## Table of crystals of space group Cm that contain arsenic with their density and mean nearest-neighbour distance

Calculations with PBEsol, run in VASP 6.6.1, provide the density and mean nearest-neighbour distance of the 18 crystals of space group Cm that contain arsenic in the table below. The calculations do not produce the mean atomic mass. It follows from the formula.

```
crystal,mean atomic mass (u),density (g/cm³),mean nearest-neighbour distance (Å)
Al2B4Sb2AsP3,42.4,4.138,2.1181
AlGa3In2AsP5,58.0,4.339,2.3981
AlIn3AsP3,67.4,4.540,2.4489
Al2B2SbAs3,52.8,4.593,2.2071
AlInAs2,72.9,4.770,2.4975
Al2Ga2Sb3As,79.2,4.822,2.5552
LiAsSe2,60.0,4.840,2.4690
AlGa2InSbAs3,78.5,5.085,2.5026
Al2In4SbAs5,84.1,5.111,2.5593
AlIn4BAs5P,75.2,5.203,2.4011
AlGa2In2SbAs4,81.8,5.224,2.5040
LaAs3O8,41.0,5.411,1.8368
Ga5InSb4As2,91.7,5.548,2.5549
GaIn4Sb3As2,104.4,5.638,2.6261
Mg4In8SbAs3,85.1,5.716,2.7666
TaNb5AsP5,72.9,7.672,2.5233
Ta3AsP2,113.3,11.763,2.5222
Ta5SbAs3,139.0,12.432,2.6577
```

As a rule, the mean atomic mass is higher where the density is higher. The tendency does not hold for LaAs3O8 and AlInAs2. Although LaAs3O8 has a higher density (5.411 g/cm³ against 4.770 g/cm³), its mean atomic mass is lower than that of AlInAs2 (41.0 u against 72.9 u). Density divides the mean atomic mass by the volume per atom. The heavier atoms of AlInAs2 raise the numerator, but its volume per atom of 25.4 Å³, against 12.6 Å³ for LaAs3O8, raises the denominator even more, so AlInAs2 is less dense. TaNb5AsP5 and Al2In4SbAs5 also break the tendency: TaNb5AsP5 has the higher density, 7.672 g/cm³ against 5.111 g/cm³, but its mean atomic mass of 72.9 u is lower than the 84.1 u of Al2In4SbAs5. Each atom in Al2In4SbAs5 occupies 27.3 Å³, compared with 15.8 Å³ in TaNb5AsP5. This larger volume per atom outweighs the heavier atoms of Al2In4SbAs5 and makes it the less dense crystal. The mean density is 10.622 g/cm³ among the 3 crystals that contain tantalum, compared with 4.999 g/cm³ among the others. The density ranges from 4.138 g/cm³ for Al2B4Sb2AsP3 to 12.432 g/cm³ for Ta5SbAs3.